The table below lists the elastic constant C33 and bulk modulus of 8 crystals of space group P4_2/mnm, all calculated with MACE-MPA-0 in MACE 0.3.16.

<table>
<tr><th>crystal</th><th>C33 (GPa)</th><th>bulk modulus (GPa)</th></tr>
<tr><td>Ta2ZnO6</td><td>375.06</td><td>181.58</td></tr>
<tr><td>TiO2</td><td>436.88</td><td>198.57</td></tr>
<tr><td>MgAs2O6</td><td>401.88</td><td>174.72</td></tr>
<tr><td>CaTa2O6</td><td>379.32</td><td>173.18</td></tr>
<tr><td>CdBi2O6</td><td>219.25</td><td>106.41</td></tr>
<tr><td>HfO2</td><td>455.33</td><td>210.94</td></tr>
<tr><td>AlW2</td><td>468.73</td><td>254.10</td></tr>
<tr><td>ZrO2</td><td>418.06</td><td>196.07</td></tr>
</table>

CdBi2O6 has the lowest bulk modulus in the set, 106.41 GPa, while that of AlW2 is the highest, at 254.10 GPa. As a rule, though not without exceptions, the elastic constant C33 is higher where the bulk modulus is higher. Ta2ZnO6 and MgAs2O6 do not fit the pattern. The bulk modulus of Ta2ZnO6, 181.58 GPa, is higher than that of MgAs2O6, 174.72 GPa, but its elastic constant C33 is lower: 375.06 GPa versus 401.88 GPa. No simple trend in bulk modulus appears down the group: TiO2 198.57 GPa, ZrO2 196.07 GPa, HfO2 210.94 GPa.